### Transverse speed of sound, elastic constant C33, density and Young's modulus of crystals that contain copper

Take 9 crystals that contain copper. Their transverse speed of sound, elastic constant C33, density and Young's modulus, as listed below, were obtained from MACE-MPA-0 calculations in MACE.

```
crystal      structure  transverse speed of sound (km/s)  C33 (GPa)  density (g/cm³)  Young's modulus (GPa)
Ni6Cu2AuSn3      P-3m1                              1.62     239.56           10.308                   76.8
CdCuAgSiS4         I-4                              2.14      68.52            4.314                   53.5
NiCu2Ag           P4mm                              2.22     147.43            9.191                  121.6
Cu4Pt             R-3m                              2.28     249.35           11.483                  159.5
CuRu              R-3m                              2.74     318.39           10.385                  208.9
AlCo6Cu         P4/mmm                              2.92     224.06            8.144                  183.4
CoNi6Cu         P4/mmm                              3.25     273.79            8.902                  243.7
Al5CuWMo        P4/mmm                              3.33     346.30            6.946                  200.7
TiAlCu            I4mm                              3.52     199.59            5.324                  168.6
```

In the table, Al5CuWMo has the highest elastic constant C33. That value is 346.30 GPa. At the other end sits CdCuAgSiS4, with 68.52 GPa. The Young's modulus and the elastic constant C33 tend to move together. A higher Young's modulus usually comes with a higher elastic constant C33. There can be exceptions. Not every pair follows this. For AlCo6Cu, the Young's modulus is 183.4 GPa, above the 159.5 GPa of Cu4Pt. But the elastic constant C33 of AlCo6Cu is 224.06 GPa, which is lower than the 249.35 GPa of Cu4Pt. The same thing happens with CoNi6Cu and Al5CuWMo. CoNi6Cu has a Young's modulus of 243.7 GPa, and Al5CuWMo has 200.7 GPa. That gives CoNi6Cu the higher Young's modulus. But in elastic constant C33 it is 273.79 GPa against 346.30 GPa, so CoNi6Cu's elastic constant C33 is lower.